We calculate the mean nearest-neighbour distances of 10 crystals that contain indium with SevenNet-0, using SevenNet 0.13.0, and collect the values in the table below. We take the mean atomic mass directly from the formula rather than from the calculations.

| crystal | structure | mean atomic mass (u) | mean nearest-neighbour distance (Å) |
|---|---|---|---|
| GaInO3 | R3m | 46.51 | 2.063 |
| InCu3 | Cu3Au type | 76.36 | 2.731 |
| In3Cu5O4 | Cm | 60.52 | 1.948 |
| GaInAsP | Pmm2 | 72.61 | 2.478 |
| Al2InBP4 | Pmm2 | 37.94 | 2.214 |
| In3Ag | I4/mmm | 113.08 | 3.248 |
| GaInN2 | R-3m | 53.14 | 2.233 |
| YAlInN3 | P3m1 | 45.45 | 2.260 |
| In5AsP4 | I-4m2 | 77.29 | 2.587 |
| GaInO3 | R-3c | 46.51 | 2.028 |

The table shows a general tendency for the mean nearest-neighbour distance to increase along with the mean atomic mass, although not in every case. In3Cu5O4 and YAlInN3 go against this tendency: In3Cu5O4 has the higher mean atomic mass (60.52 u against 45.45 u), yet its mean nearest-neighbour distance is smaller (1.948 Å against 2.260 Å). The mean nearest-neighbour distance ranges from 1.948 Å for In3Cu5O4 to 3.248 Å for In3Ag.